A computational survey of band gap, electron affinity and ionisation energy in films that contain oxygen

I calculated the band gap, electron affinity and ionisation energy of 11 films that contain oxygen with HSE06 in the unnamed code and list the results in the table below.

```
crystal           crystal structure    film  band gap (eV)  electron affinity (eV)  ionisation energy (eV)
Mg4VO5(001)                    I4/m   6.4 Å           1.54                     1.4                    2.90
Li2O(311)              antifluorite  18.0 Å           3.96                     1.2                    5.13
Ca2PtO4(100)                   Pbam  11.4 Å           1.62                     3.6                    5.19
AlAgO2(10-10)              P6_3/mmc   5.0 Å           2.49                     3.3                    5.75
CaSnO3(10-11)                   R-3  18.2 Å           3.79                     2.2                    6.03
Sr2ScBiO6(11-20)                R-3   5.8 Å           3.00                     3.3                    6.32
MgVO3(010)                     Cmcm   5.1 Å           3.52                     3.1                    6.60
SrW2O6(010)                    C2/m  13.2 Å           2.65                     4.1                    6.73
MgSiO3(110)                    Cmcm   5.2 Å           5.37                     2.5                    7.84
GeO2(10-11)                  P3_121   3.4 Å           2.14                     5.7                    7.86
TiO2(101)                  I4_1/amd  14.0 Å           3.98                     4.5                    8.47
```

In general, the electron affinity is larger where the ionisation energy is higher, although the trend is not strict. An exception: MgSiO3(110) has a higher ionisation energy than Ca2PtO4(100) (7.84 eV against 5.19 eV), yet its electron affinity of 2.5 eV is smaller than the 3.6 eV of Ca2PtO4(100).